### Computed formation energy and mean nearest-neighbour distance for crystals that contain tantalum

The following table summarizes the formation energy and mean nearest-neighbour distance calculated for 16 crystals that contain tantalum, where every calculation used revPBE in SIESTA.

```
crystal,formation energy (eV/atom),mean nearest-neighbour distance (Å)
TaP (WC type),-0.9333,2.55
Ti6TaNbSi8 (Fmmm),-0.4533,2.61
YTaO4 (I-4m2),-3.1361,2.03
Ta3AlC (Pm-3m),-0.1540,2.33
Ta2O5 (Pmmn),-2.7560,1.92
LiTaO3 (R-3c),-2.6353,2.01
Ta2NbN3 (P-6),-1.2317,2.10
TaNbP2 (Imm2),-0.9702,2.55
Ta2NbP3 (P-6),-0.3988,2.45
Ta3Mo2C5 (Immm),-0.3649,2.22
TaNbP2 (P3m1),-0.1538,2.43
KLiTa2O6 (R3),-2.6519,2.03
TaNbSb2 (Imm2),0.0236,2.83
Ta2NbN3 (P-62m),-1.2347,2.11
ZrTaC2 (P4/mmm),-0.8121,2.29
TaVO4 (Cmmm),-2.5802,2.01
```

The formation energy and the mean nearest-neighbour distance tend to increase together, so that crystals whose formation energy is higher mostly show a larger mean nearest-neighbour distance. For Ta3Mo2C5 and TaNbP2 (Imm2) the tendency does not hold. With -0.3649 eV/atom, the formation energy of Ta3Mo2C5 is higher than the -0.9702 eV/atom of TaNbP2 (Imm2), yet its mean nearest-neighbour distance, 2.22 Å, is smaller than 2.55 Å. An additional exception appears for TaNbP2 (P3m1) and Ti6TaNbSi8, where the higher formation energy belongs to TaNbP2 (P3m1) (-0.1538 eV/atom, as opposed to -0.4533 eV/atom) even though the mean nearest-neighbour distance of TaNbP2 (P3m1) is smaller (2.43 Å compared with 2.61 Å).